**Crystals of space group P3m1: density, mean nearest-neighbour distance and formation energy**

The table below lists 8 crystals of space group P3m1 with their density, mean nearest-neighbour distance and formation energy, all calculated with PBE+D3(BJ) in GPAW.

| crystal | density (g/cm³) | mean nearest-neighbour distance (Å) | formation energy (eV/atom) |
|---|---|---|---|
| SnBiBr | 6.785 | 3.05 | -0.19 |
| Sn4Se7S | 6.148 | 2.79 | -0.19 |
| NbBiCl | 8.265 | 2.69 | -0.49 |
| Hf3Se5S | 7.479 | 2.64 | -1.40 |
| ZrNbTeS3 | 5.353 | 2.57 | -1.12 |
| AlGa2SbP2 | 4.207 | 2.41 | -0.29 |
| TiPtMo2S8 | 5.405 | 2.41 | -0.77 |
| ZnBeSe2 | 4.912 | 2.28 | -0.66 |

The largest mean nearest-neighbour distance in the table belongs to SnBiBr (3.05 Å), and the smallest to ZnBeSe2 (2.28 Å). The density and the mean nearest-neighbour distance mostly move together here. A crystal with a higher density usually also has a larger mean nearest-neighbour distance. For NbBiCl against SnBiBr it works the other way: the higher density belongs to NbBiCl (8.265 g/cm³ against 6.785 g/cm³), but the mean nearest-neighbour distance of NbBiCl is smaller (2.69 Å against 3.05 Å). The same happens with Hf3Se5S and Sn4Se7S. The density of Hf3Se5S, at 7.479 g/cm³, is higher than the 6.148 g/cm³ of Sn4Se7S, but the mean nearest-neighbour distance of Hf3Se5S is smaller, at 2.64 Å against 2.79 Å.